**Crystals that contain fluorine: maximum atomic spin moment and band gap**

Using CP2K with LDA, we calculated the maximum atomic spin moment and band gap for 8 crystals that contain fluorine. The table shows what came out. Before these calculations, the structures were relaxed with a different method, PBEsol. The mean atomic mass simply follows from each formula and does not come from the calculations.

| crystal | structure | mean atomic mass (u) | max. spin moment of an atom (μB) | band gap (eV) |
|---|---|---|---|---|
| K2NiF4 | I4/mmm | 30.41 | 1.510 | 1.270 |
| Na2AlNiF7 | Imma | 24.06 | 1.675 | 1.111 |
| TiF2 | fluorite | 28.62 | 2.054 | 0.224 |
| TiCoF6 | P4/mmm | 27.60 | 2.789 | 0.000 |
| MnTl4SnF12 | R-3m | 67.73 | 2.830 | 2.174 |
| K3CrF6 | Fm-3m | 28.33 | 2.955 | 2.225 |
| KCrF3 | cubic perovskite | 29.62 | 3.986 | 0.000 |
| KNaMnF4 | I4mm | 27.57 | 4.768 | 1.518 |

Knowing the band gap of a crystal here tells us little about its maximum atomic spin moment.